All 10 crystals that contain gallium in the table were run through the unnamed code with r2SCAN to obtain their elastic constant C33 and mean nearest-neighbour distance.

| crystal | structure | C33 (GPa) | mean nearest-neighbour distance (Å) |
|---|---|---|---|
| YScGaN3 | P3m1 | 397 | 2.25 |
| ScAlGaInO6 | R3 | 309 | 1.96 |
| Al3Ga3SbAs5 | P3m1 | 146 | 2.47 |
| ScGa2InO6 | R3 | 307 | 1.97 |
| MgGa2Se4 | I-4 | 56 | 2.44 |
| Ti2GaNi2P | R3m | 299 | 2.37 |
| AgGaS2 | P3m1 | 184 | 2.44 |
| YGaN2 | P4/mmm | 312 | 2.31 |
| GaInS2 | P4/mmm | 140 | 2.70 |
| LaGa3Rh | I4mm | 144 | 2.62 |

Range of mean nearest-neighbour distance: from 1.96 Å for ScAlGaInO6 up to 2.70 Å for GaInS2. Crystals with a larger mean nearest-neighbour distance tend to have a lower elastic constant C33, though not in every case. Compared with ScAlGaInO6, YScGaN3 has a larger mean nearest-neighbour distance, 2.25 Å against 1.96 Å, and nevertheless a higher elastic constant C33, 397 GPa against 309 GPa. Also off the trend are YGaN2 and ScGa2InO6. The mean nearest-neighbour distance of YGaN2 is larger (2.31 Å against 1.97 Å), while its elastic constant C33 is higher than that of ScGa2InO6 (312 GPa against 307 GPa).